Table of band gaps: crystals that contain oxygen

Below are 19 crystals that contain oxygen. Their band gaps come from PBE+D3(BJ) calculations run in CP2K 2026.2. All structures used here come from an earlier relaxation with PBE. The mean atomic mass is read off the formula, so it does not depend on the calculations. Band gaps calculated with PBE+D3(BJ) are usually smaller than measured ones.

| crystal | structure | mean atomic mass (u) | band gap (eV) |
|---|---|---|---|
| SiO2 | rutile | 20.03 | 4.888 |
| CdHgO2 | P4/mmm | 86.25 | 0.000 |
| Na2Ag2TeO | Cmm2 | 67.55 | 1.464 |
| SrSnO3 | cubic perovskite | 50.87 | 0.867 |
| Sr2GaAgO4 | P4/mmm | 52.10 | 1.350 |
| GaInCuO4 | R3m | 44.58 | 0.000 |
| KNa7B4O10 | P1 | 18.33 | 3.644 |
| Si2N2O | Cmc2_1 | 20.04 | 4.904 |
| ZnIn2O4 | spinel | 51.29 | 1.165 |
| MgHg2O3 | Cmc2_1 | 78.91 | 0.000 |
| GaInO3 | I4/mcm | 46.51 | 0.429 |
| InAgTeO | P3m1 | 91.57 | 0.000 |
| CdSeO4 | Cmcm | 42.56 | 1.673 |
| SiO2 | P6_222 | 20.03 | 5.491 |
| Na5In3O4 | I4/mmm | 43.62 | 0.000 |
| Na6CO | P-6m2 | 20.74 | 0.000 |
| GeO2 | P6_222 | 34.88 | 2.881 |
| SrSnO3 | Pnma | 50.87 | 1.692 |
| SiGeO4 | Cmmm | 27.45 | 2.556 |

In most cases a crystal whose band gap is larger than another's has a mean atomic mass that is lower. Na2Ag2TeO and Na6CO go the other way. Although the band gap of Na2Ag2TeO is larger (1.464 eV versus 0.000 eV), its mean atomic mass of 67.55 u is higher than the 20.74 u found for Na6CO. The 4 crystals that contain silicon have a mean band gap of 4.460 eV, the others one of 1.011 eV.